Crystals that contain phosphorus: density, volume per atom and density of states near the Fermi level

This table covers 9 crystals that contain phosphorus. For each crystal it gives the density, volume per atom and density of states near the Fermi level. The values come from calculations with PBE, run in GPAW.

```
crystal	structure	density (g/cm³)	volume per atom (Å³)	DOS within 0.2 eV of the Fermi level (states/eV per atom)
Ga4Sb3P	P-43m	5.08	27.58	0.020
InSb2P3	P-6m2	4.63	27.00	0.369
Na2Ta2P3Cl3	Amm2	4.85	20.78	0.395
Nb2BiPS4	P-3m1	5.65	20.36	0.311
TaNbAsP	P3m1	9.39	16.79	0.193
TaNb3As2P2	Cm	8.30	16.79	0.166
Ta2AsP	P-6m2	11.58	16.77	0.164
LaFe2P2	I4/mmm	6.47	16.04	0.750
Rh2P	antifluorite	9.12	14.38	0.335
```

Among these crystals, the volume per atom is largest for Ga4Sb3P (27.58 Å³). It is smallest for Rh2P (14.38 Å³). As a rule, a larger volume per atom goes with a lower density in this table. TaNbAsP and LaFe2P2 form an exception. TaNbAsP has the larger volume per atom of the two, with 16.79 Å³ against 16.04 Å³. Its density, however, is higher, with 9.39 g/cm³ against 6.47 g/cm³. The higher density of TaNbAsP comes from its heavier atoms. Their mean mass is 94.9 u, against 62.5 u for LaFe2P2. This holds although TaNbAsP has the larger volume per atom. Density is the ratio of mean atomic mass to volume per atom. TaNb3As2P2 has a volume per atom of 16.79 Å³, close to the 16.77 Å³ of Ta2AsP. Its density of 8.30 g/cm³ is clearly apart from the 11.58 g/cm³ of Ta2AsP. The 3 crystals that contain arsenic have a mean volume per atom of 16.78 Å³. The remaining crystals have a mean of 21.02 Å³.